Crystals of four elements compared by density, formation energy and mean nearest-neighbour distance

We calculate the density, formation energy and mean nearest-neighbour distance of 18 crystals of four elements. We use PBEsol and run the calculations in VASP. The table below shows the results. No calculation gives the mean atomic mass. We take it from the formula.

```
crystal              density (g/cm³)  mean atomic mass (u)  formation energy (eV/atom)  mean nearest-neighbour distance (Å)
Ca2HfGeO6 (P4/mmm)              5.89                 42.73                     −2.8307                                 2.06
SiGePb2O8 (P3)                  4.31                 53.59                     −1.3660                                 1.75
Cd3Hg3TeS5 (P3m1)               6.38                102.24                     −0.3335                                 2.56
HgGeB2C (Pmn2_1)                7.02                 61.37                      0.5261                                 1.94
Ca2Y2P2C (P-6m2)                3.28                 47.42                     −0.6351                                 2.63
MgZnP2C2 (Pmm2)                 2.97                 29.28                      0.2472                                 1.90
AlGaCu10Hg4 (Cmmm)             11.39                 95.91                      0.0043                                 2.56
Ba2CeSnO6 (P4/mmm)              6.67                 62.95                     −2.7748                                 2.28
GaIn3BiP3 (Pmm2)                5.62                 89.51                     −0.1057                                 2.52
Hf2TiNb4N7 (Imm2)               9.78                 62.47                     −1.5481                                 2.17
VRuCN (P6_3mc)                  7.97                 44.51                     −0.1997                                 2.00
Zr2HfPb3Se9 (P3m1)              6.45                112.89                     −0.8208                                 2.66
TiNb3Al2Cu6 (P-3m1)             7.55                 63.49                     −0.0308                                 2.61
GaPbBiTe4 (I-4m2)               7.09                142.33                     −0.0622                                 2.91
Zr3Hf3C2N2 (R32)               10.03                 86.12                     −1.1720                                 2.26
SbAs3Te5Se (Cm)                 6.44                106.35                     −0.0543                                 2.80
NiCuPdSn (Pmmm)                10.32                 86.84                     −0.2631                                 2.65
Sr2NbSnO6 (P4/mmm)              5.99                 48.29                     −2.6089                                 2.19
```

SiGePb2O8 shows the smallest mean nearest-neighbour distance, 1.75 Å. GaPbBiTe4 shows the largest, 2.91 Å. As a rule, a larger mean nearest-neighbour distance comes with a higher mean atomic mass. The rule is a tendency, not a law. Zr3Hf3C2N2 has a mean nearest-neighbour distance of 2.26 Å and a mean atomic mass of 86.12 u. Ca2Y2P2C has a larger mean nearest-neighbour distance, 2.63 Å. Its mean atomic mass, 47.42 u, is nonetheless lower. This pair goes against the trend. Ca2Y2P2C and Zr2HfPb3Se9 have nearly the same mean nearest-neighbour distance, 2.63 Å and 2.66 Å. Their mean atomic mass differs clearly: 47.42 u against 112.89 u.